**Comparing crystals of space group P3m1 that contain nitrogen by effective electron mass and minimum direct gap**

In this example, CP2K and LDA were used to calculate the effective electron mass and minimum direct gap for 13 crystals of space group P3m1 that contain nitrogen, and the results are collected in the table below. The structures used here were relaxed beforehand with a different method, r2SCAN. Keep in mind that the mean atomic mass needs no calculation of this kind, since the formula already fixes it.

```
crystal   electron mass (mₑ)  mean atomic mass (u)  minimum direct gap (eV)
Al2BN3                  0.68                 17.80                      4.7
Al5BN6                  0.39                 19.15                      4.4
ScAl5N6                 0.97                 21.99                      2.9
Sc5Al3N8                0.57                 26.11                      1.8
Sc5BN6                  0.39                 26.64                      2.1
GaBN2                   0.56                 27.14                      3.0
Al5InN6                 0.40                 27.81                      1.5
ScGa5N6                 0.20                 39.80                      2.0
Ga5InN6                 0.13                 45.62                      0.8
AlIn2N3                 0.08                 49.77                      0.4
ScIn2N3                 0.14                 52.77                      0.7
ScIn5N6                 0.07                 58.59                      0.3
YInAsN                  0.13                 73.16                      0.7
```

One trend stands out: when the mean atomic mass is higher, the minimum direct gap is in most cases smaller. Not every pair follows it. Compare GaBN2 and Sc5Al3N8: the mean atomic mass of GaBN2 is 27.14 u, that of Sc5Al3N8 is 26.11 u, but for the minimum direct gap we find 3.0 eV for GaBN2 and 1.8 eV for Sc5Al3N8, so the minimum direct gap of GaBN2 is larger. Looking down the column, Al2BN3 has the largest minimum direct gap in the table (4.7 eV), while ScIn5N6 has the smallest (0.3 eV). Here is another way to group the data. Taking only the 4 crystals that contain boron, the mean minimum direct gap is 3.6 eV. All the others give 1.2 eV.